Computed mean nearest-neighbour distance, density and formation energy for a set of crystals that contain tungsten

The table below gives the mean nearest-neighbour distance, density and formation energy of 11 crystals that contain tungsten, as calculated with rev-vdW-DF2 in VASP 6.6.1.

```
crystal,mean nearest-neighbour distance (Å),density (g/cm³),formation energy (eV/atom)
CrWO6 (Amm2),1.721,5.072,-1.946
TiWMo2S8 (P-6m2),2.415,5.195,-1.082
WMo2S6 (P-6m2),2.411,5.684,-1.008
WMo3Te2S6 (Pm),2.461,6.403,-0.794
Zr3WTe7Se (Pm),2.797,6.966,-0.633
WMoSe4 (Pm),2.542,8.012,-0.617
Hf2W2Te5S3 (Pm),2.652,8.379,-0.584
PtWS4 (P-3m1),2.413,7.569,-0.520
Ti2VWSi8 (C222),2.501,5.658,-0.456
TiWTe4 (Cm),2.746,7.947,-0.286
W3Mo (P2/m),2.737,16.940,-0.003
```

Crystals with a higher formation energy tend, on the whole, to have a higher density as well. An exception is found in Ti2VWSi8 and Zr3WTe7Se. The formation energy of Ti2VWSi8 is higher (-0.456 eV/atom against -0.633 eV/atom), but its density, at 5.658 g/cm³, is lower than that of Zr3WTe7Se, at 6.966 g/cm³.